The volume per atom and formation energy of crystals that contain niobium from calculation

This table covers 16 crystals that contain niobium. For each of them it gives the volume per atom and formation energy. The values come from PBE calculations run in ABINIT.

| crystal | structure | volume per atom (Å³) | formation energy (eV/atom) |
|---|---|---|---|
| NbV2B6 | R-3m | 8.39 | −0.71 |
| NbB2 | P6/mmm | 9.28 | −0.73 |
| HfNb3B8 | P6/mmm | 9.44 | −0.80 |
| TaNbN2 | P4/mmm | 10.80 | −0.92 |
| NbN | rock salt | 10.81 | −0.98 |
| MgNbO3 | cubic perovskite | 12.73 | −2.13 |
| K2TaNbO6 | R3m | 13.21 | −2.58 |
| NbP | WC type | 16.05 | −1.03 |
| TaNbP2 | P4/mmm | 16.27 | −0.54 |
| NbMo2 | Fmmm | 16.50 | −0.07 |
| TaNbMo | P3m1 | 17.31 | −0.08 |
| Ti3Nb | Fm-3m | 17.46 | 0.07 |
| TiNb3 | Fm-3m | 17.86 | 0.03 |
| Nb3Sb | Pm-3n | 18.58 | −0.29 |
| Nb6SnSb | Pm-3 | 18.72 | −0.23 |
| ZrNb5 | P2/m | 18.87 | 0.04 |

- ZrNb5 has the largest volume per atom of the table, 18.87 Å³. NbV2B6 has the smallest, 8.39 Å³.
- Crystals with a higher formation energy mostly have a larger volume per atom as well.
- An exception appears with NbV2B6 and K2TaNbO6. With −0.71 eV/atom, NbV2B6 has the higher formation energy, while K2TaNbO6 has −2.58 eV/atom. The volume per atom of NbV2B6, 8.39 Å³, is smaller than the 13.21 Å³ of K2TaNbO6.
- Split the table into the 3 crystals that contain boron and the others. The mean volume per atom is 9.04 Å³ in the first group. It is 15.78 Å³ in the second.